# Calculated Fermi velocity and density of states near the Fermi level for crystals that contain chlorine

We used GPAW with PBEsol to calculate the Fermi velocity and density of states near the Fermi level of 11 crystals that contain chlorine. The table shows what came out.

```
crystal           mean Fermi velocity (×10⁵ m/s)  DOS within 0.2 eV of the Fermi level (states/eV per atom)
MgNiAsCl (P-6m2)                           2.308                                                        1.0
Au2BrCl (Amm2)                             3.666                                                        0.2
Hg2PCl (R3m)                               3.825                                                        0.2
AuSbAsCl (R3m)                             4.910                                                        0.7
In2SbCl (R-3m)                             5.126                                                        0.5
LuYPCl (R3m)                               5.127                                                        0.4
Au2AsCl (R3m)                              5.257                                                        0.3
Au2PCl (R3m)                               5.591                                                        0.3
Au2BiCl (R3m)                              5.646                                                        0.3
Au2SbCl (R3m)                              6.756                                                        0.3
Ga2PCl (R-3m)                              6.887                                                        0.3
```

The Fermi velocity ranges from 2.308 ×10⁵ m/s for MgNiAsCl up to 6.887 ×10⁵ m/s for Ga2PCl. In this table we could not see any clear relation between the density of states near the Fermi level and the Fermi velocity. One limitation is that calculations like this say nothing about whether each crystal can be made. Some are so far only on paper.